### Crystals of space group I4_1md, calculated minimum optical phonon frequency, Debye temperature, maximum zone-centre phonon frequency without LO shift and elastic constant C12

Below are the minimum optical phonon frequency, Debye temperature, maximum zone-centre phonon frequency without LO shift and elastic constant C12 of 14 crystals of space group I4_1md. The values come from PBEsol calculations done in VASP 6.6.1, not from measurement.

| crystal | min. optical phonon at Γ (cm⁻¹) | elastic Debye temperature (K) | max. phonon at Γ, no LO shift (cm⁻¹) | C12 (GPa) |
|---|---|---|---|---|
| CaPdTe | 38.51 | 195.48 | 209 | 42 |
| SrPdTe | 46.57 | 207.60 | 183 | 36 |
| BaPdTe | 47.38 | 203.60 | 168 | 33 |
| YAlGe | 55.22 | 381.77 | 403 | 59 |
| LaAlGe | 72.53 | 350.99 | 358 | 55 |
| BaAlGe | 74.32 | 285.20 | 295 | 33 |
| WAs | 100.68 | 337.70 | 280 | 199 |
| IrSnO4 | 110.29 | 453.63 | 762 | 49 |
| LaAlSi | 111.05 | 409.04 | 426 | 58 |
| WP | 116.18 | 430.76 | 450 | 206 |
| MoAs | 124.95 | 421.56 | 294 | 171 |
| MoP | 154.20 | 552.72 | 438 | 181 |
| TaN | 168.05 | 629.83 | 599 | 175 |
| SiCO4 | 173.03 | 747.90 | 2430 | 59 |

In most cases, the crystal with the higher minimum optical phonon frequency also has the higher Debye temperature. An example that does not fit is BaAlGe, whose minimum optical phonon frequency (74.32 cm⁻¹) is higher than that of YAlGe (55.22 cm⁻¹), although its Debye temperature (285.20 K) is lower than that of YAlGe (381.77 K). At the top of the range in Debye temperature sits SiCO4 with 747.90 K, and at the bottom CaPdTe with 195.48 K. Down one group (CaPdTe 195.48 K, SrPdTe 207.60 K, BaPdTe 203.60 K), the Debye temperature changes direction at least once. Averaged over the 3 crystals that contain palladium, the Debye temperature is 202.23 K. For the rest it is 454.65 K.